Calculation results for crystals of space group Cm, band gaps

VASP was used with HSE06 to calculate the band gaps of 6 crystals of space group Cm. The table gives the results. The geometries were not relaxed in these runs. They had been relaxed with r2SCAN before. The column of mean atomic mass is not output of the calculations. It is taken from the formula.

| crystal | mean atomic mass (u) | band gap (eV) |
|---|---|---|
| Y2Sc2ZrHfO10 | 43.59 | 6.19 |
| AlGaIn2P4 | 56.28 | 2.10 |
| Sn4TeSe2S5 | 76.72 | 0.72 |
| AlGaIn2As4 | 78.25 | 1.05 |
| In6SbAs2P3 | 87.79 | 0.47 |
| AlGaIn2Sb4 | 101.67 | 0.71 |

In most pairs of crystals, the one with the higher mean atomic mass has the smaller band gap. AlGaIn2As4 is an exception. Its mean atomic mass is higher than that of Sn4TeSe2S5, 78.25 u against 76.72 u. Yet its band gap is larger, 1.05 eV against 0.72 eV. The band gap is largest for Y2Sc2ZrHfO10 and smallest for In6SbAs2P3. The values are 6.19 eV and 0.47 eV.